**Densities of states near the Fermi level of crystals of space group P3m1**

I ran 13 crystals of space group P3m1 through VASP at the r2SCAN+rVV10 level. The table gives their densities of states near the Fermi level. The structures were relaxed with rev-vdW-DF2 before these calculations. The mean atomic mass follows from the formula alone. The calculations don't give it.

```
crystal      mean atomic mass (u)  DOS within 0.2 eV of the Fermi level (states/eV per atom)
Al2Ga2AsN3                   38.8                                                       0.12
InBPN                        42.7                                                       0.34
AlBSbN                       43.4                                                       0.24
AlSbPN                       48.4                                                       0.14
InBAsN                       53.6                                                       0.35
InBSbN                       65.3                                                       0.27
SnC                          65.4                                                       0.22
Si3Sn2Pb2C3                  77.2                                                       0.30
HfC                          95.3                                                       0.32
ScGaGe2Te5                   99.8                                                       0.37
GePb4C3                     117.2                                                       0.28
TaWTe3S                     129.9                                                       0.65
ReSnTe4                     135.9                                                       0.81
```

- Of all these crystals, ReSnTe4 has the highest density of states near the Fermi level and Al2Ga2AsN3 the lowest. The values are 0.81 states/eV per atom and 0.12 states/eV per atom.
- If you sort by mean atomic mass, the density of states near the Fermi level mostly rises along with it. A higher mean atomic mass tends to mean a higher density of states near the Fermi level.
- InBPN and SnC are a counterexample. With 65.4 u against 42.7 u, SnC has the higher mean atomic mass. But its density of states near the Fermi level is lower: 0.22 states/eV per atom, against 0.34 states/eV per atom for InBPN.
- Another case is GePb4C3 against InBAsN. With 117.2 u against 53.6 u, GePb4C3 has the higher mean atomic mass. Even so, its density of states near the Fermi level is lower: 0.28 states/eV per atom for GePb4C3 and 0.35 states/eV per atom for InBAsN.
- In InBPN 0.34 states/eV per atom, InBAsN 0.35 states/eV per atom, InBSbN 0.27 states/eV per atom, one element is replaced by the next one down its group. The density of states near the Fermi level goes up at some steps and down at others.
- The 3 crystals that contain tellurium have a mean density of states near the Fermi level of 0.61 states/eV per atom. The others average 0.26 states/eV per atom.